Calculations with PBE+U in VASP 6.6.1 give the net spin moment per atom, volume per atom and band gap on the k-point mesh shown here. The set holds 14 crystals of three elements. Gaps under 0.1 eV are given as zero.

| crystal | structure | net moment per atom (μB) | volume per atom (Å³) | gap on the k-point mesh (eV) |
|---|---|---|---|---|
| Eu4MgNi | F-43m | 4.94 | 33.54 | 0.00 |
| Eu7Tl3C2 | Cmmm | 4.25 | 30.28 | 0.00 |
| Gd5SnPb3 | P6_3/mcm | 4.17 | 29.54 | 0.00 |
| Eu3Ti2O7 | I4/mmm | 1.75 | 13.19 | 0.24 |
| Gd3Ga4Cu8 | P6_3mc | 1.50 | 16.66 | 0.00 |
| EuZn5Ga | P6_3/mmc | 1.01 | 18.30 | 0.00 |
| CrCoF5 | Cmcm | 0.86 | 13.25 | 2.74 |
| EuIn9Ir2 | P6/mmm | 0.60 | 25.11 | 0.00 |
| GdCo6Si6 | P6/mmm | 0.55 | 12.49 | 0.00 |
| V3AgF10 | Fdd2 | 0.43 | 14.77 | 1.33 |
| Mn4NiO5 | Amm2 | 0.30 | 12.93 | 0.00 |
| VAg4F7 | Cm | 0.17 | 19.06 | 0.72 |
| Fe2As2O7 | C2/m | 0.00 | 12.79 | 1.62 |
| CdCoF4 | I4_1/a | 0.00 | 12.95 | 2.48 |

In most cases, the net spin moment per atom is larger when the volume per atom is larger. This is a tendency, not a law. Not every crystal fits. VAg4F7 has a larger volume per atom than Eu3Ti2O7 (19.06 Å³ against 13.19 Å³), but a smaller net spin moment per atom (0.17 μB against 1.75 μB).

Look also at EuIn9Ir2 and Gd3Ga4Cu8. With 25.11 Å³, EuIn9Ir2 has the larger volume per atom of the two, while Gd3Ga4Cu8 has 16.66 Å³. In net spin moment per atom, though, EuIn9Ir2 comes out smaller, with 0.60 μB against 1.50 μB for Gd3Ga4Cu8. Of the crystals listed, 5 contain europium. On average their volume per atom is 24.08 Å³, against 16.05 Å³ for the rest.